# Calculated volume per atom and formation energy for crystals that contain gallium

Quantum ESPRESSO calculations with vdW-DF3-opt1 gave the volume per atom and formation energy of the 9 crystals that contain gallium set out in the table. The mean atomic mass is not a calculated result. It follows directly from the formula.

| crystal | structure | volume per atom (Å³) | formation energy (eV/atom) | mean atomic mass (u) |
|---|---|---|---|---|
| GaN | wurtzite | 11.463 | -0.632 | 41.9 |
| Al3GaRu2 | C2 | 13.903 | -0.618 | 58.8 |
| LaAlGa | P-6m2 | 23.970 | -0.612 | 78.5 |
| Ga2GeSe | I-42d | 23.617 | -0.290 | 72.8 |
| Ga4SiGeSe2 | I-4 | 23.326 | -0.267 | 67.2 |
| GaIn6Sb7 | R3 | 33.957 | -0.077 | 115.1 |
| GaCu7 | Fm-3m | 11.679 | -0.050 | 64.3 |
| GaN | NiAs type | 9.736 | -0.042 | 41.9 |
| AlGaBi2 | I-42d | 32.073 | 0.054 | 128.7 |

There is a general tendency in the table for a larger volume per atom to go with a higher mean atomic mass, although it does not hold for every pair. It does not hold for Al3GaRu2 against GaCu7: volume per atom 13.903 Å³ against 11.679 Å³, but mean atomic mass 58.8 u against 64.3 u, so the mean atomic mass of Al3GaRu2 is lower. The largest volume per atom in the table belongs to GaIn6Sb7 (33.957 Å³), and the smallest to GaN (NiAs type) (9.736 Å³).